Here are maximum gap near the Fermi level, distance to the site's neighbours and change in volume per atom for 13 chlorine-doped crystals. The calculations used PBE and were carried out in VASP.

```
crystal    crystal structure                                                              defect  max. gap near the Fermi level (eV)  mean distance to neighbours (Å)  change in volume (%)
AgSbTeSe                P3m1  Cl-doped, −2% biaxial strain in the (0001) plane, cell of 36 atoms                                0.21                             3.13                  1.67
CdS                NiAs type                                          Cl-doped, cell of 36 atoms                                0.48                             2.94                  1.14
Cd4HgS5                  R3m                                          Cl-doped, cell of 30 atoms                                0.33                             2.93                  2.65
Cd2As2O7                C2/m                                          Cl-doped, cell of 33 atoms                                1.31                             2.86                  3.53
LuY2ScO6                P3m1                                          Cl-doped, cell of 30 atoms                                3.81                             2.84                 12.41
In2IBr                  Amm2                                          Cl-doped, cell of 24 atoms                                1.24                             2.83                 −0.42
TaAlPb2O6             P4/mmm                                          Cl-doped, cell of 30 atoms                                2.16                             2.78                 13.84
ZnIn4CdO8              F-43m                                          Cl-doped, cell of 28 atoms                                0.76                             2.63                  4.38
CeO2                fluorite                                          Cl-doped, cell of 24 atoms                                1.82                             2.58                  5.60
ZnSnO3                   R32                                          Cl-doped, cell of 40 atoms                                0.91                             2.53                  4.78
Mg4ZnO5                 C2/m                                          Cl-doped, cell of 30 atoms                                2.90                             2.42                  7.29
LaYTa2O8                  P2                                          Cl-doped, cell of 24 atoms                                3.68                             2.42                  5.14
KTaO3                 P4/mmm   Cl-doped, −1% biaxial strain in the (001) plane, cell of 30 atoms                                2.28                             2.30                  2.68
```

A larger change in volume per atom tends to go with a larger maximum gap near the Fermi level. Cl-doped Cd4HgS5 and Cl-doped In2IBr run against this tendency. The change in volume per atom of Cl-doped Cd4HgS5 is larger, at 2.65 % against −0.42 %. Yet its maximum gap near the Fermi level is smaller, at 0.33 eV against 1.24 eV. For the 9 crystals that contain oxygen, the change in volume per atom averages 6.63 %. For all others it averages 1.26 %.